For 7 crystals that contain boron, we calculated the effective hole mass and band gap with PBE, using GPAW 26.7.0. The results are collected in the table below.

| crystal | hole mass (mₑ) | band gap (eV) |
|---|---|---|
| KBe2BO3F2 (R32) | 2.722 | 6.1 |
| BaLiB3S6 (Cc) | 1.823 | 2.8 |
| B4Sb2AsP (P3m1) | 0.318 | 0.3 |
| Al3InB2N6 (P3m1) | 0.731 | 1.0 |
| Al4InBN6 (P3m1) | 0.764 | 1.3 |
| PbBIF4 (F-43m) | 1.496 | 2.5 |
| AlBSbAs (P3m1) | 0.231 | 0.6 |

The band gap ranges from 0.3 eV for B4Sb2AsP to 6.1 eV for KBe2BO3F2. The effective hole mass and the band gap largely go together in this set: a larger effective hole mass usually comes with a larger band gap. The trend does not hold for B4Sb2AsP and AlBSbAs. Although the effective hole mass of B4Sb2AsP is larger (0.318 mₑ versus 0.231 mₑ), its band gap (0.3 eV) is smaller than that of AlBSbAs (0.6 eV). The mean band gap is 1.0 eV among the 3 entries that contain aluminium and 2.9 eV among those that do not.